# Calculated mean nearest-neighbour distance, formation energy, density and band gap of crystals that contain oxygen

The table covers 10 crystals that contain oxygen. Each row gives the mean nearest-neighbour distance, formation energy, density and band gap as calculated with PBEsol in VASP.

| crystal | structure | mean nearest-neighbour distance (Å) | formation energy (eV/atom) | density (g/cm³) | band gap (eV) |
|---|---|---|---|---|---|
| LiSc2NbO6 | Pm | 1.950 | -3.04 | 3.5 | 3.70 |
| ZnIn2O4 | I4/mmm | 1.968 | -1.11 | 7.2 | 0.00 |
| ZrTiO4 | P-4m2 | 1.986 | -3.24 | 5.4 | 2.37 |
| SrNiCO2 | P4/mmm | 2.052 | -0.60 | 5.4 | 0.00 |
| KNa2TaNb2O9 | Pm | 2.059 | -2.65 | 5.3 | 1.88 |
| KLaRu2O6 | Imm2 | 2.065 | -1.79 | 6.7 | 0.00 |
| Zr2GeO6 | Immm | 2.115 | -2.67 | 6.3 | 0.77 |
| LaAuO3 | cubic perovskite | 2.221 | -1.49 | 9.2 | 0.00 |
| BaEuHf2O6 | P4/mmm | 2.228 | -3.44 | 8.8 | 0.17 |
| Cd2Hg2SeO3 | P4/mmm | 2.282 | -0.44 | 9.5 | 0.00 |

There is a tendency for the formation energy to be lower where the band gap is larger. An exception to this is LiSc2NbO6 compared with BaEuHf2O6. Its band gap is larger (3.70 eV against 0.17 eV), and still its formation energy (-3.04 eV/atom) is higher than that of BaEuHf2O6 (-3.44 eV/atom).